Computed maximum shift of a host atom, defect formation energy and outward shift of the neighbours of point defects in crystals that contain hafnium

Here I collect 11 point defects in crystals that contain hafnium and give their maximum shift of a host atom, defect formation energy and outward shift of the neighbours, each calculated with PET-MAD-S 1.6+D3(BJ) using UPET 0.3.1.

```
crystal     crystal structure                                                                        defect  max. shift of a host atom (Å)  defect formation energy (eV)  mean outward shift of neighbours (Å)
HfSnSe2S2                P2/m                                            S-on-Sn antisite, cell of 24 atoms                            0.2                         2.849                                -0.019
Hf4TiSe10               P-3m1                                    Se vacancy (site 5 of 5), cell of 44 atoms                            0.3                         3.770                                 0.262
HfPtSi                   Pnma                                           Pt-on-Si antisite, cell of 24 atoms                            0.2                         0.712                                 0.043
Hf3N4                   I-43d                                                   N vacancy, cell of 27 atoms                            0.1                         3.839                                -0.015
HfTiO4                  I-4m2  Ti-on-Hf antisite, −1.6% biaxial strain in the (001) plane, cell of 30 atoms                            0.1                         1.073                                -0.087
Hf2SnSe3S3               P3m1                              Se-on-S antisite (site 1 of 3), cell of 63 atoms                            0.0                         0.534                                 0.036
ZrHf3Se2S6                 Cm                              Se-on-S antisite (site 4 of 6), cell of 24 atoms                            0.0                         0.530                                 0.030
HfSn3SeS7                P3m1                                     S vacancy (site 3 of 7), cell of 35 atoms                            0.6                         1.923                                 0.077
ZrHf2Se3S3               P3m1                             Zr-on-Hf antisite (site 1 of 2), cell of 36 atoms                            0.0                        -0.046                                 0.019
HfSeS                    P3m1                                    Hf vacancy (site 5 of 5), cell of 44 atoms                            0.9                         7.697                                -0.211
Zr2HfS6                 P-3m1                                                  Zr vacancy, cell of 35 atoms                            1.3                         7.850                                 0.289
```

A larger maximum shift of a host atom usually goes with a higher defect formation energy here. Compare the S vacancy in HfSn3SeS7 with the N vacancy in Hf3N4. Although the S vacancy in HfSn3SeS7 has the larger maximum shift of a host atom, 0.6 Å against 0.1 Å, its defect formation energy of 1.923 eV is lower than that of the N vacancy in Hf3N4, 3.839 eV.

For these neutral defects, the energies refer to atoms exchanged with the pure elements.